# Table of maximum zone-centre phonon frequency without LO shift and formation energy for crystals that contain nitrogen

The table lists maximum zone-centre phonon frequency without LO shift and formation energy for 9 crystals that contain nitrogen. All values are calculated with r2SCAN in VASP.

```
crystal,structure,"max. phonon at Γ, no LO shift (cm⁻¹)",formation energy (eV/atom)
GaIn2SbN2,Imm2,539.50,-0.0257
Al3As2N,I-4m2,514.43,-0.6495
LuInN2,I4_1/amd,511.67,-1.0068
Y2ScN3,Immm,536.93,-2.0378
Sc5InN6,P4/mmm,656.66,-1.8202
GaAl3N4,Pmm2,765.64,-1.2668
MoN,NiAs type,559.81,-0.5180
MgCN2,R-3m,2176.01,-0.8223
B2AsN,P-4m2,864.06,0.0242
```

Formation energy ranges from -2.0378 eV/atom for Y2ScN3 to 0.0242 eV/atom for B2AsN. Formation energy shows no clear dependence on maximum zone-centre phonon frequency without LO shift among these crystals. GaIn2SbN2 and Y2ScN3 have nearly the same maximum zone-centre phonon frequency without LO shift (539.50 cm⁻¹, 536.93 cm⁻¹) but clearly different formation energy (-0.0257 eV/atom, -2.0378 eV/atom).